# Results of a calculation of minimum direct gaps for crystals that contain aluminium

For this numerical experiment the minimum direct gaps of 13 crystals that contain aluminium were calculated with PBE, using GPAW 26.7.0, and the results are collected in the following table. All calculations start from crystal structures that had been relaxed beforehand with PBEsol. No calculation was needed for the mean atomic mass, which is obtained directly from the chemical formula.

```
crystal,structure,mean atomic mass (u),minimum direct gap (eV)
AlGa3P4,Cm,45,1.555
AlInP2,Cm,51,1.732
VAlO4,I4_1/a,24,2.030
AlGa3O6,Pm,33,2.327
AlIn2As3,P3m1,80,0.275
AlInP2,P-4m2,51,1.763
Al3InSb2As2,Pmm2,74,0.450
Al2In2BAs5,Cm,67,0.408
Al3GaP4,Cm,34,1.762
TaAlGe2O6,Fm-3m,45,2.073
YScAl2O6,R3,28,4.809
AlGaO3,R3,29,4.085
AlB3N4,P3m1,14,4.926
```

On the whole, the minimum direct gap is smaller where the mean atomic mass is higher, even if not every pair of crystals follows this pattern. Not all crystals follow the trend, as AlGa3O6 and VAlO4 show. The mean atomic mass is higher for AlGa3O6 (33 u versus 24 u), but the minimum direct gap of AlGa3O6, 2.327 eV, is larger than that of VAlO4, 2.030 eV. The same kind of deviation also occurs for AlInP2 (P-4m2) relative to AlGa3P4, where a higher mean atomic mass (51 u versus 45 u) is accompanied by a minimum direct gap that is larger (1.763 eV versus 1.555 eV). The minimum direct gap of AlB3N4, 4.926 eV, is the largest in the set, whereas that of AlIn2As3, 0.275 eV, is the smallest.